Calculations with PET-OMAD-S, run in UPET, provide the formation energy, heat capacity at 300 K and elastic constant C11 of the 8 crystals that contain titanium in the table below.

| crystal | structure | formation energy (eV/atom) | isobaric heat capacity at 300 K (J/(K·mol of atoms)) | C11 (GPa) |
|---|---|---|---|---|
| TiSiC2 | P-4m2 | -0.0443 | 16.47 | 346.8 |
| TiZn3 | Cu3Au type | -0.2198 | 24.41 | 126.3 |
| TiAl3 | I4/mmm | -0.4072 | 22.50 | 186.5 |
| TiNbRu2 | Heusler | -0.4574 | 23.73 | 305.7 |
| TiC | rock salt | -0.9282 | 17.49 | 543.1 |
| HfTi3B8 | P6/mmm | -1.0899 | 15.45 | 588.4 |
| Ti4C3N | Pm-3m | -1.2282 | 17.49 | 544.1 |
| Sc3TiN4 | Pm-3m | -2.0536 | 18.55 | 486.3 |

- Of all entries, TiSiC2 has the highest formation energy, at -0.0443 eV/atom, and Sc3TiN4 the lowest formation energy, at -2.0536 eV/atom.
- In most cases, a crystal with a higher formation energy shows a lower elastic constant C11.
- Compare TiSiC2 with TiAl3: the formation energy is -0.0443 eV/atom for TiSiC2 and -0.4072 eV/atom for TiAl3, while the elastic constant C11 is 346.8 GPa and 186.5 GPa. So the crystal with the higher formation energy here has the higher elastic constant C11.